For 10 films that contain aluminium, the ionisation energy, electron affinity and band gap were computed at the revPBE+D3(BJ) level with CP2K. The results are collected in the table. All crystal structures had first been relaxed with PBEsol before the values were calculated.

```
crystal           crystal structure    film  ionisation energy (eV)  electron affinity (eV)  band gap (eV)
AlInBAs3(100)                  Imm2   3.8 Å                   4.437                     3.8            0.6
AlP(110)                zinc blende  15.5 Å                   5.760                     4.5            1.3
AlIn2Cu3O6(100)                C2/m  21.1 Å                   5.609                     5.4            0.2
Al2Ga2InAs5(100)              I-4m2   8.1 Å                   4.808                     3.8            1.0
Al2O3(0001)                    R-3c  13.0 Å                   6.592                     1.5            5.1
AlGaSbP(11-20)                  R3m   8.2 Å                   5.013                     4.0            1.0
GaAlAs2(11-20)                  R3m   6.0 Å                   5.114                     4.8            0.3
Al5SbAs4(11-20)                 R3m   8.2 Å                   5.172                     4.2            1.0
GaAlP2(010)                  Pmc2_1  20.0 Å                   5.387                     3.7            1.7
La2AlGaO6(100)                 I4/m  10.8 Å                   6.060                     2.6            3.4
```

Of all entries, the band gap is largest for Al2O3(0001) (5.1 eV) and smallest for AlIn2Cu3O6(100) (0.2 eV). Where the electron affinity is larger, the band gap is, as a rule, smaller.

An exception is formed by AlP(110) and AlInBAs3(100): the electron affinity of AlP(110) (4.5 eV) is larger than that of AlInBAs3(100) (3.8 eV), yet its band gap (1.3 eV) is larger than that of AlInBAs3(100) (0.6 eV). A mean band gap of 2.9 eV is found for the 3 crystals that contain oxygen, compared with 1.0 eV for the remainder.